PET-OMat-S calculations in UPET give the elastic constant C12 and volume per atom shown below for 9 crystals that contain scandium.

```
crystal,C12 (GPa),volume per atom (Å³)
NaScInHg (P4/nmm),16,23.28
Li6LaSc (R-3m),20,22.92
MgSc4MnSe8 (F-43m),48,25.06
ScNiSb (half-Heusler),57,18.94
ScTaGe2Te2 (P4mm),59,21.08
ScAuGe (half-Heusler),89,20.74
Sc2Al2Sn (P4/mbm),92,20.84
ScAlO3 (cubic perovskite),118,9.69
LaSc2FeO6 (R3),129,12.70
```

Broadly, a crystal with a larger volume per atom has a lower elastic constant C12. One case against the tendency is Sc2Al2Sn versus ScNiSb: volume per atom 20.84 Å³ against 18.94 Å³, but elastic constant C12 92 GPa against 57 GPa, so the elastic constant C12 of Sc2Al2Sn is higher. Of all entries, LaSc2FeO6 has the highest elastic constant C12, at 129 GPa, and NaScInHg the lowest, at 16 GPa.